This table gives the longitudinal speed of sound, elastic constant C44 and volume per atom of 10 crystals that contain barium. The values come from MACE-MPA-0+D3(BJ) calculations run in MACE 0.3.16.

\begin{tabular}{lrrr}
\hline
crystal & longitudinal speed of sound (km/s) & C44 (GPa) & volume per atom (Å³) \\
\hline
Ba3Lu2O6 (I4/mmm) & 4.382 & 34.0 & 18.02 \\
BaNa2MgN2O8 (P-3) & 5.555 & 35.5 & 11.79 \\
Ba2YbSbO6 (Fm-3m) & 4.875 & 43.8 & 15.32 \\
BaTiO3 (R3m) & 5.885 & 49.6 & 13.11 \\
BaTiSO2 (P4/mmm) & 6.392 & 54.1 & 15.99 \\
Ba2YTaO6 (P4/mmm) & 5.943 & 69.3 & 15.37 \\
BaTaSbO6 (F-43m) & 6.793 & 93.6 & 14.25 \\
Ba2SrZrTi2O9 (P-3m1) & 7.223 & 97.5 & 13.32 \\
Ba2HfTiO6 (P4/mmm) & 6.547 & 105.5 & 13.73 \\
BaSr2Ti3O9 (P-3m1) & 7.825 & 108.6 & 12.31 \\
\hline
\end{tabular}

The highest elastic constant C44 in the table belongs to BaSr2Ti3O9, at 108.6 GPa. The lowest belongs to Ba3Lu2O6, at 34.0 GPa. As a rule, a higher elastic constant C44 comes with a higher longitudinal speed of sound. The trend is clear but not strict. Against the trend, the longitudinal speed of sound of Ba2YbSbO6 is lower than that of BaNa2MgN2O8, at 4.875 km/s against 5.555 km/s. This holds although the elastic constant C44 of Ba2YbSbO6 is higher, at 43.8 GPa against 35.5 GPa.

These calculations do not tell whether each crystal can be made. A few of them have only been described on paper.